Table of formation energy, band gap and effective electron mass for crystals that contain yttrium

We calculated the formation energy, band gap and effective electron mass of 11 crystals that contain yttrium. The method was PBEsol, and the program was VASP 6.6.1.

```
crystal              formation energy (eV/atom)  band gap (eV)  electron mass (mₑ)
LuYF6 (P2/m)                             −4.147           6.82                0.55
La2YScO6 (P2_1/c)                        −3.604           4.18                1.49
Y3ClO4 (P4/mmm)                          −3.348           1.44                0.50
KYZr2O6 (P4/mmm)                         −3.187           2.66                0.51
Y2TiPbO6 (R32)                           −2.754           1.41                2.44
Y2Bi3SbBr2O8 (I4mm)                      −2.127           0.92                0.24
CaY4CdSe8 (F-43m)                        −1.684           1.20                0.28
YCuS2 (R-3m)                             −1.300           1.67                0.64
YGaN2 (Cm)                               −1.008           1.37                0.23
YSc2In3N6 (I4mm)                         −0.896           0.51                0.29
YIn4N5 (I4/m)                            −0.277           0.58                0.11
```

Of all crystals here, YIn4N5 has the highest formation energy. Its value is −0.277 eV/atom. The lowest formation energy belongs to LuYF6, with −4.147 eV/atom. The formation energy and the band gap tend to move in opposite ways. A higher formation energy usually comes with a smaller band gap.

Among the departures from this tendency is YCuS2. Its formation energy of −1.300 eV/atom exceeds the −2.754 eV/atom of Y2TiPbO6, whereas its band gap (1.67 eV) is larger than the 1.41 eV found for Y2TiPbO6. Split the table in two. The 3 crystals that contain nitrogen have a mean formation energy of −0.727 eV/atom. The remaining ones average −2.769 eV/atom.

Some of these crystals exist only on paper. Calculations like these do not show which ones can be made.